For 11 crystals of space group P3m1 that contain carbon, the volume per atom, density of states near the Fermi level and density were calculated with PBEsol using Quantum ESPRESSO 7.5, and the values are given below. The mean atomic mass in the table is not a result of the calculations but follows from the formula.

| crystal | volume per atom (Å³) | DOS within 0.2 eV of the Fermi level (states/eV per atom) | density (g/cm³) | mean atomic mass (u) |
|---|---|---|---|---|
| Si5C | 16.537 | 0.132 | 2.551 | 25.41 |
| NbSi2C3 | 11.535 | 0.496 | 4.441 | 30.85 |
| MoSi2C3 | 11.060 | 0.240 | 4.708 | 31.36 |
| SnGeSiC | 18.325 | 0.066 | 5.243 | 57.86 |
| MoSiC2 | 11.364 | 0.425 | 5.409 | 37.01 |
| Ti3Al2WC2 | 13.357 | 0.356 | 6.300 | 50.68 |
| ZrNb2CN2 | 11.145 | 0.426 | 7.874 | 52.84 |
| TiPb2C3 | 16.075 | 0.556 | 8.579 | 83.05 |
| TaNb2CN2 | 10.824 | 0.396 | 10.401 | 67.80 |
| HfCrCN | 9.981 | 0.406 | 10.669 | 64.13 |
| TiW3C2N2 | 10.088 | 0.366 | 13.403 | 81.43 |

The largest volume per atom in the table is found for SnGeSiC (18.325 Å³), the smallest for HfCrCN (9.981 Å³). Where the volume per atom is larger, the density is mostly lower. One exception is given by TiPb2C3, whose volume per atom (16.075 Å³) is larger than that of MoSi2C3 (11.060 Å³) while its density (8.579 g/cm³) is higher than that of MoSi2C3 (4.708 g/cm³). The atoms of TiPb2C3 are heavier on average than those of MoSi2C3, with a mean atomic mass of 83.05 u against 31.36 u. This is why TiPb2C3 is the denser of the two even though its volume per atom is larger, density being the mean atomic mass divided by the volume per atom. For the 4 entries that contain nitrogen, the mean volume per atom comes to 10.509 Å³. The other entries give a mean of 14.036 Å³.